Below are 14 point defects in crystals that contain arsenic. For each, outward shift of the neighbours, defect formation energy and maximum shift of a host atom were calculated with PET-MAD-S 1.6+D3(BJ), using UPET.

| crystal | crystal structure | defect | mean outward shift of neighbours (Å) | defect formation energy (eV) | max. shift of a host atom (Å) |
|---|---|---|---|---|---|
| In4As3P | Amm2 | In vacancy (next to 4 As), cell of 31 atoms | -0.3 | 3.858 | 0.32 |
| AlGa2As2P | I-4m2 | Al-on-Ga antisite, cell of 30 atoms | 0.0 | -0.362 | 0.01 |
| As2Se3 | C2/m | Se vacancy (site 2 of 3), cell of 29 atoms | 0.1 | 0.967 | 0.64 |
| Ga7Sb4As3 | Cm | As-on-Ga antisite (site 1 of 7), cell of 28 atoms | 0.1 | 1.768 | 0.10 |
| AlGaSbAs | R3m | Al-on-Ga antisite, cell of 28 atoms | 0.0 | -0.243 | 0.01 |
| Al4GaAs5 | I-4 | Ga-on-Al antisite, cell of 30 atoms | 0.0 | 0.319 | 0.01 |
| AlGa7As6P2 | R3 | Al-on-Ga antisite (site 2 of 3), cell of 32 atoms | 0.0 | -0.290 | 0.02 |
| Al2Ga4As3P3 | P1 | P-on-Ga antisite (site 2 of 4), cell of 36 atoms | -0.1 | 2.615 | 0.08 |
| AlGaIn2SbAs3 | Pm | Sb-on-Al antisite, cell of 32 atoms | 0.2 | 2.440 | 0.27 |
| Al2Ga2As3P | P-4m2 | Al-on-As antisite (next to 2 Al and 2 Ga), +0.5% biaxial strain in the (001) plane, cell of 32 atoms | 0.1 | 3.606 | 0.09 |
| SrCaAsI | Pmm2 | Sr vacancy, cell of 31 atoms | -0.9 | 3.044 | 1.96 |
| Ga2In4As3P3 | Cm | In vacancy (site 1 of 4), cell of 23 atoms | -0.2 | 4.186 | 0.42 |
| Zn2SiGeAs4 | I-4 | Si-on-Ge antisite, cell of 40 atoms | -0.1 | -0.208 | 0.06 |
| GaIn2As3 | P3m1 | As vacancy (next to 3 Ga and 1 In), cell of 23 atoms | 0.0 | 3.068 | 0.73 |

Where the defect formation energy is higher, the maximum shift of a host atom is mostly larger too. The Al-on-As antisite in Al2Ga2As3P and the Se vacancy in As2Se3 break the trend. The defect formation energy is higher for the Al-on-As antisite in Al2Ga2As3P (3.606 eV) than for the Se vacancy in As2Se3 (0.967 eV). The maximum shift of a host atom is smaller for the Al-on-As antisite in Al2Ga2As3P (0.09 Å) than for the Se vacancy in As2Se3 (0.64 Å). 10 crystals contain gallium. Their mean maximum shift of a host atom is 0.17 Å. For the others it is 0.74 Å. The defect formation energy is almost equal for the Sr vacancy in SrCaAsI (3.044 eV) and the As vacancy in GaIn2As3 (3.068 eV). The maximum shift of a host atom is not: 1.96 Å for the Sr vacancy in SrCaAsI, 0.73 Å for the As vacancy in GaIn2As3.

The defects carry no charge. Their energies assume atoms are exchanged with the pure elements.